Effective electron mass, formation energy and effective hole mass across a set of crystals of four elements

We have now calculated the effective electron mass, formation energy and effective hole mass for 15 crystals of four elements, using SOGGA in VASP 6.6.1, and the results are collected in the table.

| crystal | structure | electron mass (mₑ) | formation energy (eV/atom) | hole mass (mₑ) |
|---|---|---|---|---|
| LaYV2O8 | I-4 | 2.0 | -3.0207 | 2.1 |
| Al4SeC2S | I-4 | 0.3 | -0.4095 | 0.4 |
| Zn3BeSeS3 | R3m | 0.3 | -0.7702 | 0.4 |
| Zn2BeSeS2 | I-4m2 | 0.2 | -0.7632 | 0.4 |
| Al3GaIn2N6 | P3m1 | 0.2 | -0.7387 | 0.6 |
| MgZn2SeS2 | I-4m2 | 0.2 | -0.8964 | 0.4 |
| Mg2AlCuSe4 | I-42m | 0.1 | -0.8233 | 0.6 |
| Zn3CdSeS3 | R3m | 0.1 | -0.6730 | 0.3 |
| Mg2GaAgSe4 | I-42m | 0.1 | -0.7518 | 0.4 |
| NaGa2AgSe4 | I-4 | 0.1 | -0.5609 | 0.3 |
| Mg2Zn3TeSe4 | R3m | 0.1 | -0.7043 | 0.4 |
| Zn3HgSeS3 | R3m | 0.1 | -0.5733 | 0.3 |
| NaGa2AgTe4 | I-4 | 0.1 | -0.3066 | 0.2 |
| ZnHg2PbTe4 | R3m | 0.1 | -0.1245 | 0.2 |
| In4SeC2S | I-4 | 0.1 | 0.2143 | 0.1 |

None of the other crystals reaches the formation energy of In4SeC2S, which is 0.2143 eV/atom, and none goes below that of LaYV2O8, which is -3.0207 eV/atom. As a rough rule here, the larger the effective hole mass, the lower the formation energy. Al3GaIn2N6 and MgZn2SeS2 go against this. The effective hole mass of Al3GaIn2N6 is larger (0.6 mₑ versus 0.4 mₑ), but its formation energy, -0.7387 eV/atom, is higher than the -0.8964 eV/atom of MgZn2SeS2.

Whether all of these crystals can be made is not something these calculations tell us, and some are known only on paper.